**Table of elastic constant C11, formation energy, bulk modulus and shear modulus for crystals that contain niobium**

The following 9 crystals that contain niobium are shown with elastic constant C11, formation energy, bulk modulus and shear modulus. The calculations used PBE and were run in VASP.

| crystal | structure | C11 (GPa) | formation energy (eV/atom) | bulk modulus (GPa) | shear modulus (GPa) |
|---|---|---|---|---|---|
| NbAlPb2O6 | P4/mmm | 306.02 | -2.1498 | 169.93 | 97 |
| Li3NbS4 | P-43m | 30.85 | -1.1705 | 11.31 | 7 |
| Nb2SiN | P4/mmm | 313.16 | -0.1648 | 193.00 | 95 |
| Nb3Pt | Pm-3n | 380.68 | -0.4180 | 206.33 | 84 |
| Nb3MoN4 | Pm-3m | 636.43 | -0.7748 | 314.05 | 110 |
| NbAlFe2 | Heusler | 385.69 | -0.4089 | 212.17 | 128 |
| TaNb | CsCl type | 256.43 | 0.0001 | 183.46 | 50 |
| Na2NbSbO6 | Fm-3m | 384.34 | -2.0381 | 172.26 | 104 |
| NbAlRu2 | Heusler | 402.89 | -0.6529 | 231.96 | 119 |

At 636.43 GPa, the elastic constant C11 of Nb3MoN4 is the highest here. The elastic constant C11 of Li3NbS4, 30.85 GPa, is the lowest. Crystals with a higher elastic constant C11 mostly have a higher shear modulus too. One exception is Nb3Pt against NbAlPb2O6. Nb3Pt has the higher elastic constant C11 (380.68 GPa against 306.02 GPa), but its shear modulus is lower: 84 GPa against 97 GPa.